**Bulk modulus and lattice parameter a of crystals of space group P3m1 that contain selenium**

Below are 6 crystals of space group P3m1 that contain selenium. Their bulk modulus and lattice parameter a come from calculations with PBE+D3(BJ) in GPAW 26.7.0.

| crystal | bulk modulus (GPa) | a (Å) |
|---|---|---|
| GaInTeSe | 27 | 4.0412 |
| SiSeS | 45 | 3.3753 |
| NbWSe2S2 | 59 | 3.2839 |
| GaIn3Se3S | 29 | 3.9176 |
| Hf3Se5S | 38 | 3.6983 |
| ZrHfSe2S2 | 38 | 3.6728 |

GaInTeSe has the largest lattice parameter a in the table, at 4.0412 Å. NbWSe2S2 has the smallest lattice parameter a, at 3.2839 Å. There is a trend in the table. Crystals with a higher bulk modulus tend to have a smaller lattice parameter a.